This data set holds 7 films with (100) faces that contain copper with their surface energy and mean nearest-neighbour distance, all calculated with PET-MAD-S 1.6 using UPET.

```
crystal	crystal structure	film	surface energy (J/m²)	mean nearest-neighbour distance (Å)
Hf4CuAg(100)	C2/m	5.7 Å	2.8	2.8074
InCu2Au2Sn(100)	I4mm	6.0 Å	0.9	2.6537
Al2Cu(100)	C2/m	11.9 Å	1.3	2.5543
BaCu2As2(100)	I4/mmm	6.3 Å	0.9	2.5533
TlCu2Se2(100)	I4/mmm	7.6 Å	0.4	2.5472
ZnCu2(100)	C2/m	7.9 Å	1.6	2.4695
LiCu3(100)	I4/mmm	7.3 Å	1.4	2.4595
```

The mean nearest-neighbour distance was largest for Hf4CuAg(100) and smallest for LiCu3(100), with values of 2.8074 Å and 2.4595 Å. Knowing the mean nearest-neighbour distance of a crystal here gave no clear indication of its surface energy.